For this table we took 10 crystals of space group P-3m1 that contain selenium and ran PET-OMAD-S+D3(BJ) calculations in UPET to get their lattice parameter a and density. The mean atomic mass column came from the formulas, not from the calculations.

| crystal | a (Å) | mean atomic mass (u) | density (g/cm³) |
|---|---|---|---|
| MoSeS | 3.1697 | 68.99 | 6.6 |
| WSeS | 3.1765 | 98.29 | 9.2 |
| Mo2Se3S | 3.2004 | 76.81 | 7.1 |
| W2Se3S | 3.2058 | 106.11 | 9.7 |
| WMoSe4 | 3.2342 | 99.28 | 8.8 |
| W2TeSe3 | 3.2866 | 122.03 | 10.2 |
| MoTeSe | 3.3402 | 100.84 | 8.1 |
| LiGaSe2 | 3.6558 | 58.65 | 5.4 |
| Mg2Al2Se5 | 3.8216 | 55.27 | 4.2 |
| BiSe | 4.1225 | 143.98 | 8.7 |

We looked for a link between lattice parameter a and density and, for these crystals, did not find a clear one. BiSe stood out with the largest lattice parameter a of the set, 4.1225 Å, and MoSeS with the smallest lattice parameter a, 3.1697 Å. When we split the table, the 4 crystals that contain sulfur averaged a lattice parameter a of 3.1881 Å and the rest one of 3.5768 Å.